## Crystals of space group Cm: computed mean nearest-neighbour distance, band gap and density

The mean nearest-neighbour distance, band gap and density of 13 crystals of space group Cm, calculated at the PBE+D3 level with CP2K, are listed in the table.

| crystal | mean nearest-neighbour distance (Å) | band gap (eV) | density (g/cm³) |
|---|---|---|---|
| Si2GeC | 2.045 | 0.0 | 3.8 |
| Ga4In2As5N | 2.354 | 0.0 | 5.4 |
| Ba3SrHg2Bi4 | 3.219 | 0.0 | 7.3 |
| GaIn4Sb3As2 | 2.658 | 0.0 | 5.4 |
| Ga6Sb5P | 2.580 | 0.0 | 5.2 |
| MgCd5O6 | 2.150 | 0.2 | 5.9 |
| Bi2Sb2Se3S3 | 2.802 | 0.4 | 6.2 |
| AlGa2InSe6 | 2.520 | 0.4 | 5.2 |
| Bi3SbTe3S3 | 2.856 | 0.5 | 6.7 |
| InBi2SbS6 | 2.592 | 0.8 | 5.6 |
| Sn4SeS7 | 2.617 | 0.9 | 4.5 |
| AlGa2InS6 | 2.375 | 1.0 | 3.9 |
| AlGa2InO6 | 1.897 | 1.7 | 5.5 |

A steady decline in band gap is observed along the series AlGa2InO6 1.7 eV, AlGa2InS6 1.0 eV, AlGa2InSe6 0.4 eV, in which one element is exchanged for successively heavier members of the same group. The band gaps are not ordered in any evident manner by the mean nearest-neighbour distances. Similar mean nearest-neighbour distances are obtained for Ga6Sb5P and Sn4SeS7 (2.580 Å against 2.617 Å), whereas their band gaps are clearly distinct (0.0 eV against 0.9 eV). The synthesisability of these crystals is not addressed by calculations of this type, and a number of them are purely hypothetical.